# Birefringence, refractive index, formation energy and static permittivity of crystals that contain oxygen

Listed below are 14 crystals that contain oxygen together with their birefringence, refractive index, formation energy and static permittivity. These quantities were computed at the PBEsol level, and VASP was used for all calculations.

| crystal | birefringence, extraordinary less ordinary index | long-wavelength refractive index | formation energy (eV/atom) | static relative permittivity |
|---|---|---|---|---|
| YBiO3 (P-3m1) | -0.0741 | 2.474 | -2.422 | 48.25 |
| SrLaGaO4 (I4mm) | 0.0480 | 2.127 | -2.841 | 32.17 |
| Ba3SiO5 (I4/mcm) | -0.0147 | 1.974 | -2.954 | 27.90 |
| Al6WO12 (R-3) | -0.0401 | 2.075 | -2.831 | 19.93 |
| ZrSO (P2_13) | 0.0000 | 2.809 | -2.620 | 17.52 |
| Lu2Si2O7 (Fd-3m) | 0.0000 | 2.029 | -3.242 | 17.50 |
| CaAlAsO (P6_3mc) | -0.4650 | 2.584 | -1.887 | 12.69 |
| LiSbO3 (R-3) | -0.1987 | 1.900 | -1.781 | 10.44 |
| Mg3ZnGe2O8 (P-3m1) | 0.0081 | 1.855 | -2.161 | 10.34 |
| K3Mo2BrO7 (P6_3/mmc) | 0.0397 | 1.746 | -2.087 | 9.60 |
| Mg3ZnGe2O8 (R-3m) | -0.0411 | 1.919 | -2.241 | 9.54 |
| Mg4SiGeO8 (F-43m) | 0.0000 | 1.792 | -2.662 | 8.16 |
| ZnTeO4 (F-43m) | 0.0000 | 1.687 | -0.908 | 6.44 |
| SiO2 (Fd-3m) | 0.0000 | 1.443 | -2.874 | 3.80 |

The lowest static permittivity is obtained for SiO2, with 3.80, and the highest for YBiO3, with 48.25. In most cases, the refractive index is higher where the static permittivity is higher. This tendency does not hold for Ba3SiO5 and CaAlAsO. Although Ba3SiO5 has the higher static permittivity of the two (27.90 against 12.69), its refractive index, 1.974, is lower than that of CaAlAsO, 2.584. The static permittivity of ZrSO and Lu2Si2O7 is almost the same (17.52 and 17.50), but their refractive index differs clearly (2.809 and 2.029).